For this table we took 7 crystals that contain phosphorus and ran LDA calculations in FLEUR to get their minimum direct gaps. The geometries came from an earlier relaxation with r2SCAN+rVV10. Unlike the other columns, the mean atomic mass needed no calculation, since the formula fixed it.

| crystal | structure | mean atomic mass (u) | minimum direct gap (eV) |
|---|---|---|---|
| B2PN | P-6m2 | 17 | 0.4 |
| GaBAsP | R3m | 47 | 1.2 |
| BP | P6_3/mmc | 21 | 0.8 |
| SnPBr | P3m1 | 77 | 1.0 |
| ScPbPI2 | P-6m2 | 107 | 1.0 |
| BP | R3m | 21 | 0.8 |
| ScPbPBr2 | P-6m2 | 89 | 1.1 |

Looking down the minimum direct gap column, GaBAsP came out on top with 1.2 eV, while B2PN was at the other end with 0.4 eV. As a tendency rather than a strict rule, the crystals with the higher mean atomic masses also had the larger minimum direct gaps. An exception we marked was ScPbPI2. Its mean atomic mass of 107 u was higher than the 47 u of GaBAsP, but its minimum direct gap of 1.0 eV came out smaller than the 1.2 eV of GaBAsP. When we split the table, the 4 crystals that contain boron averaged a minimum direct gap of 0.8 eV and the rest one of 1.0 eV.

Calculations of this sort did not show which of these crystals can be made, and some of them have only ever existed on paper.